### Table of elastic constant C12, elastic constant C44 and Young's modulus for crystals of two elements

This file holds elastic constant C12, elastic constant C44 and Young's modulus for 6 crystals of two elements. The values come from rVV10 calculations run in the unnamed code.

```
crystal           C12 (GPa)  C44 (GPa)  Young's modulus (GPa)
Te2C (Pa-3)            8.65       3.68                    9.0
SiS2 (CdI2 type)      43.76       9.61                   73.1
InSe (P6_3mc)         20.72       8.54                   34.5
ZrS2 (CdI2 type)      27.66       9.81                   60.6
AlSe (P6_3mc)         25.15       7.82                   43.5
GaSe (P6_3mc)         23.68       8.57                   44.0
```

In most cases, the Young's modulus is higher where the elastic constant C12 is higher. This is a tendency, not a rule. One exception is AlSe. It has a higher elastic constant C12 than GaSe (25.15 GPa against 23.68 GPa), but its Young's modulus is lower (43.5 GPa against 44.0 GPa).